### Density of states near the Fermi level and lattice parameter a of crystals with the cubic Laves structure

The following table gives density of states near the Fermi level and lattice parameter a for 8 crystals with the cubic Laves structure, as calculated by VASP at the r2SCAN level.

| crystal | DOS within 0.2 eV of the Fermi level (states/eV per atom) | a (Å) |
|---|---|---|
| Ru2Mo | 1.3 | 7.0739 |
| TaRu2 | 1.2 | 7.1629 |
| NbW2 | 1.0 | 7.4843 |
| ThIr2 | 0.9 | 7.6849 |
| TiMo2 | 0.5 | 7.3947 |
| ZrMo2 | 0.5 | 7.5999 |
| HfMo2 | 0.5 | 7.5452 |
| MgCu2 | 0.4 | 6.9598 |

Across the listed crystals, lattice parameter a and density of states near the Fermi level vary without a clear connection. For TiMo2 7.3947 Å, ZrMo2 7.5999 Å, HfMo2 7.5452 Å, where only one element changes down its group, lattice parameter a does not move in one direction throughout.